Calculations with SevenNet-0 in SevenNet provided the Young's modulus and volume per atom of 10 crystals of space group Imm2, which are presented in the following table. The mean atomic mass is determined by the formula of each crystal and is therefore independent of the calculations.

| crystal | mean atomic mass (u) | Young's modulus (GPa) | volume per atom (Å³) |
|---|---|---|---|
| ZrAu7Pt | 185 | 34 | 18.1 |
| MgHg2Te2S | 119 | 27 | 32.3 |
| GaIn4Sb4As | 109 | 35 | 33.7 |
| GaIn4As5 | 90 | 49 | 28.4 |
| Cd2HgS3 | 87 | 28 | 26.6 |
| Al2Ga3Sb4As | 83 | 49 | 28.7 |
| Al2In3As5 | 77 | 58 | 27.0 |
| ScTa2AlO8 | 47 | 239 | 11.4 |
| MgAl2Ga2CdO8 | 33 | 164 | 10.8 |
| MgSiO3 | 20 | 214 | 8.8 |

- The Young's modulus ranges from 27 GPa for MgHg2Te2S to 239 GPa for ScTa2AlO8.
- Crystals with a higher mean atomic mass tend to have a lower Young's modulus, although the trend is not without exceptions.
- One departure from the trend concerns GaIn4Sb4As and Cd2HgS3. With 109 u against 87 u, GaIn4Sb4As has the higher mean atomic mass, but its Young's modulus (35 GPa) is higher than that of Cd2HgS3 (28 GPa).